The table below lists the volume per atom and band gap of 15 crystals of space group I4_1/amd, calculated with HSE06 in the unnamed code. Note on the columns: the mean atomic mass is obtained from the formula, not from the calculations.

```
crystal  volume per atom (Å³)  mean atomic mass (u)  band gap (eV)
LuVO4                  12.809                    48           4.59
TiO2                   11.296                    27           3.71
CaHfN2                 12.876                    62           1.08
HfCdN2                 12.700                    80           1.57
Cu2PbO2                15.164                    73           1.67
SrCu2O2                14.800                    49           3.23
MgHfN2                 11.152                    58           1.79
Sb                     28.425                   122           0.00
ScVO4                  11.662                    27           4.25
ZrSiO4                 10.885                    31           6.49
BaCu2O2                16.634                    59           2.61
SrAg2S2                24.297                    73           3.08
LaGa2                  23.882                    93           0.00
LaSi2                  21.654                    65           0.00
LaGe2                  23.948                    95           0.00
```

As a rule, though not without exception, a crystal with a higher mean atomic mass also has a larger volume per atom. The trend does not hold for every pair. HfCdN2 has the higher mean atomic mass (80 u against 59 u), yet its volume per atom is smaller than that of BaCu2O2 (12.700 Å³ against 16.634 Å³).